### Computed formation energy, density and volume per atom for crystals of space group Pmn2_1

Below: formation energy, density and volume per atom for 8 crystals of space group Pmn2_1, as calculated with MACE-MPA-0 in MACE.

```
crystal     formation energy (eV/atom)  density (g/cm³)  volume per atom (Å³)
TaIr2MoSi2                     −0.6811           13.816                  14.4
PdPtGe2                        −0.4831           11.151                  16.6
CoIrSiGe                       −0.4462           10.431                  14.0
TiSnO4                         −2.4775            5.506                  11.6
Ag3PSe4                        −0.1217            5.385                  25.8
TiNiSi2                        −0.5699            5.248                  12.9
Ag3PS4                         −0.1933            4.510                  22.2
MnCu2GeS4                      −0.4253            4.100                  19.4
```

Crystals with a larger volume per atom mostly had a higher formation energy as well. TaIr2MoSi2 and CoIrSiGe were one exception. Although TaIr2MoSi2 had the larger volume per atom (14.4 Å³, against 14.0 Å³ for CoIrSiGe), its formation energy of −0.6811 eV/atom was lower than the −0.4462 eV/atom of CoIrSiGe.